# Calculated outward shift of the neighbours, maximum shift of a host atom and defect formation energy for boron vacancies

For 11 boron vacancies, the outward shift of the neighbours, maximum shift of a host atom and defect formation energy were calculated with PBEsol, using Quantum ESPRESSO, and the results are collected in the following table.

```
crystal   crystal structure                                     defect  mean outward shift of neighbours (Å)  max. shift of a host atom (Å)  defect formation energy (eV)
B2PN                   P3m1  B vacancy (3-fold site), cell of 35 atoms                                  0.37                          0.369                         0.277
B3AsP2                 Pmm2  B vacancy (site 3 of 4), cell of 23 atoms                                  0.01                          0.052                         2.791
GaB5As6                Pmm2  B vacancy (site 3 of 3), cell of 23 atoms                                  0.01                          0.064                         1.961
HfB2                 P6/mmm                B vacancy, cell of 23 atoms                                  0.04                          0.041                         2.160
BAsO4                   I-4                B vacancy, cell of 29 atoms                                  0.01                          0.243                        11.254
LaRh3B2              P6/mmm                B vacancy, cell of 35 atoms                                  0.10                          0.127                         0.975
B3PN2                  P3m1  B vacancy (next to 4 N), cell of 23 atoms                                  0.19                          0.191                         2.791
AlGaB4N6                 Pm  B vacancy (site 3 of 4), cell of 23 atoms                                  0.15                          0.254                         7.342
TiB2                 P6/mmm                B vacancy, cell of 23 atoms                                  0.02                          0.027                         2.022
CaB6                  Pm-3m                B vacancy, cell of 55 atoms                                  0.00                          0.073                         4.442
MoB2                 P6/mmm                B vacancy, cell of 23 atoms                                 -0.03                          0.073                        -0.798
```

Of the crystals listed, the B vacancy in BAsO4 has the highest defect formation energy, 11.254 eV, and the B vacancy in MoB2 the lowest, -0.798 eV. For this set, the maximum shift of a host atom and the defect formation energy appear to be unrelated.